Here we give the net spin moment per atom and band gap for 7 crystals of three elements. These are calculated values, obtained with PBEsol in FLEUR. Before these calculations, all structures were relaxed with a different method, HSE06.

| crystal | net moment per atom (μB) | band gap (eV) |
|---|---|---|
| MnCdTe2 (P-4m2) | 1.2 | 0.30 |
| CoSnO3 (R-3) | 0.6 | 0.00 |
| ZrNiO3 (R-3) | 0.4 | 1.05 |
| BaReF6 (R-3m) | 0.4 | 1.61 |
| RePbF6 (R-3m) | 0.4 | 1.27 |
| VSnO4 (Cmmm) | 0.2 | 0.00 |
| MgVO2 (C2/m) | 0.0 | 0.17 |

No clear relation between band gap and net spin moment per atom shows up in this table. The net spin moment per atom ranges from 0.0 μB for MgVO2 to 1.2 μB for MnCdTe2.